## Crystals of space group P4/mmm compared by density of states near the Fermi level and formation energy

This table covers 9 crystals of space group P4/mmm. For each, it gives the density of states near the Fermi level and formation energy, calculated with revTPSS in VASP 6.6.1.

\begin{tabular}{lrr}
\hline
crystal & DOS within 0.2 eV of the Fermi level (states/eV per atom) & formation energy (eV/atom) \\
\hline
Mn2FeSnC & 0.807 & -0.1027 \\
FeRe2SnC & 0.698 & 0.2510 \\
NbVN2 & 0.643 & -0.9259 \\
AlGaCo2 & 0.542 & -0.4974 \\
TaWN2 & 0.527 & -0.3165 \\
TaCrN2 & 0.448 & -0.7604 \\
Mg2ZnPd & 0.300 & -0.3778 \\
HfNbC2 & 0.295 & -0.9255 \\
K2TaBiO6 & 0.246 & -1.8372 \\
\hline
\end{tabular}

The highest formation energy in the table belongs to FeRe2SnC (0.2510 eV/atom). The lowest formation energy belongs to K2TaBiO6 (-1.8372 eV/atom). In most cases, a higher density of states near the Fermi level goes with a higher formation energy. Compare NbVN2 with Mg2ZnPd. The density of states near the Fermi level of NbVN2 is higher, at 0.643 states/eV per atom against 0.300 states/eV per atom. But its formation energy is lower, at -0.9259 eV/atom against -0.3778 eV/atom.